The following table summarises the bulk modulus, Young's modulus, longitudinal speed of sound and Debye temperature obtained so far for 10 crystals that contain indium. Every value comes from a calculation with PET-OMAD-S+D3(BJ), run in UPET 0.3.1.

```
crystal         structure  bulk modulus (GPa)  Young's modulus (GPa)  longitudinal speed of sound (km/s)  elastic Debye temperature (K)
InCd2AgSe4          I-42m               56.80                   37.5                                 3.6                          170.0
Sc2AlGaInN5            Cm              203.93                  311.7                                 7.9                          694.9
Na2Li2VInO6            Cm               42.98                   34.6                                 4.3                          277.2
InCuW2O8               P2              148.92                  136.0                                 5.1                          368.9
ScAl4GaIn2N8           Cm              174.92                  196.0                                 7.5                          569.1
Al3GaIn2Sb2As4         C2               60.54                   68.1                                 4.4                          257.8
LiInW2O8               P2              117.04                  131.4                                 4.9                          382.2
AlGaInSbAs2            C2               60.09                   68.0                                 4.3                          251.8
LiInCd2Se4          I-42m               44.56                   36.6                                 3.4                          180.2
GaInAs2             P-4m2               63.15                   75.0                                 4.2                          258.4
```

The Debye temperature ranges from 170.0 K for InCd2AgSe4 up to 694.9 K for Sc2AlGaInN5. On the whole, crystals with a higher longitudinal speed of sound also tend to have a higher Debye temperature, although the trend is not without exceptions. This tendency does not hold everywhere. Al3GaIn2Sb2As4 has a higher longitudinal speed of sound than Na2Li2VInO6 (4.4 km/s against 4.3 km/s), yet its Debye temperature of 257.8 K is lower than the 277.2 K of Na2Li2VInO6.